We calculated the band gaps of 9 crystals that contain sulfur with PBE0@PBE in GPAW 26.7.0, and the results are listed below. All calculations start from crystal structures relaxed with PBEsol. Unlike the other columns, the mean atomic mass needs no calculation: it comes straight from the formula.

\begin{tabular}{lrr}
\hline
crystal & mean atomic mass (u) & band gap (eV) \\
\hline
Pb2SeS (P2/m) & 131 & 1.2 \\
Cd6TeSe3S2 (C2) & 92 & 2.1 \\
Zn3CdTe2S2 (Amm2) & 78 & 2.1 \\
Zn3HgSe2S2 (Amm2) & 77 & 2.6 \\
Zn4TeS3 (Cm) & 61 & 2.6 \\
ZnCdSeS (R3m) & 72 & 2.9 \\
Cs2PdPt2S4 (C2/m) & 99 & 3.0 \\
Rb2S (Pnma) & 68 & 3.8 \\
CaS (rock salt) & 36 & 4.2 \\
\hline
\end{tabular}

As a rule of thumb, the band gap tends to be smaller where the mean atomic mass is higher. There are exceptions. Not all crystals follow this pattern. The mean atomic mass is higher for Cs2PdPt2S4 (99 u) than for Zn3HgSe2S2 (77 u), whereas the band gap of Cs2PdPt2S4 (3.0 eV) is larger than that of Zn3HgSe2S2 (2.6 eV). The mean band gap is 2.2 eV among the 4 crystals that contain selenium, compared with 3.1 eV among the rest.